The table below lists the distance to the site's neighbours, maximum gap near the Fermi level, substitution energy and maximum atomic spin moment of 10 point defects in crystals that contain tin, calculated with PBEsol in the unnamed code.

```
crystal     crystal structure                                                              defect  mean distance to neighbours (Å)  max. gap near the Fermi level (eV)  substitution energy (eV)  max. spin moment of an atom (μB)
TiSiGeSnO8               Imm2                                           N-doped, cell of 36 atoms                             1.97                                0.93                      4.53                               0.6
Si2SnO6                    C2                                          In-doped, cell of 36 atoms                             2.02                                3.21                      2.42                               0.1
GeSnO4                   P2/c                                           N-doped, cell of 24 atoms                             2.04                                1.15                      4.40                               0.6
Sr4SnO6                  R-3c                                          Ga-doped, cell of 44 atoms                             2.06                                3.12                      1.57                               0.1
Ca2SnO4                  Pbam                                          Ga-doped, cell of 56 atoms                             2.07                                2.88                      2.19                               0.1
SiGe4SnN8                 I-4                                          In-doped, cell of 28 atoms                             2.10                                1.22                      2.00                               0.2
Sn3N4                    P31c                                           C-doped, cell of 28 atoms                             2.10                                0.33                      2.98                               0.5
MgScGaSnN4                 Pm  C-doped, +3.6% biaxial strain in the (100) plane, cell of 32 atoms                             2.11                                0.37                      3.73                               0.4
SnO2                 P4_2/mnm                                           N-doped, cell of 48 atoms                             2.11                                0.89                      4.58                               0.7
Sr2SnO4                  Cmce                                          In-doped, cell of 28 atoms                             2.13                                2.95                      2.61                               0.2
```

In most cases, the crystal with the higher substitution energy also has the larger maximum atomic spin moment. Compare In-doped Si2SnO6 and In-doped SiGe4SnN8: In-doped Si2SnO6 has a higher substitution energy, 2.42 eV against 2.00 eV, and still its maximum atomic spin moment of 0.1 μB is smaller than the 0.2 μB of In-doped SiGe4SnN8. The defects are neutral, and their energies are for atoms exchanged with the pure elements.